**Crystals of space group C222 that contain gold compared by lattice parameter a, maximum zone-centre phonon frequency without LO shift, minimum optical phonon frequency and lattice parameter b**

The table below lists the lattice parameter a, maximum zone-centre phonon frequency without LO shift, minimum optical phonon frequency and lattice parameter b of 6 crystals of space group C222 that contain gold. I calculated all values with SevenNet-l3i5 in SevenNet 0.13.0.

```
crystal   a (Å)  max. phonon at Γ, no LO shift (cm⁻¹)  min. optical phonon at Γ (cm⁻¹)  b (Å)
AuHgGe8   6.043                                180.98                               25  11.17
In8CdAu   6.784                                127.25                               21  11.69
CuAuSn8   6.616                                132.40                               29  11.76
NiAuSn8   6.497                                129.86                               30  11.77
In2AuSn2  6.628                                121.58                               26  11.88
In8AuSb   6.885                                118.05                               22  11.93
```

I see a general tendency for the lattice parameter a to be smaller when the maximum zone-centre phonon frequency without LO shift is higher. It is a tendency, not a law. In8CdAu and In2AuSn2 break the pattern. With 127.25 cm⁻¹, In8CdAu has the higher maximum zone-centre phonon frequency without LO shift (against 121.58 cm⁻¹ for In2AuSn2), while its lattice parameter a of 6.784 Å is larger than the 6.628 Å of In2AuSn2. If I sort the table by lattice parameter a, In8AuSb comes out on top at 6.885 Å and AuHgGe8 at the bottom at 6.043 Å.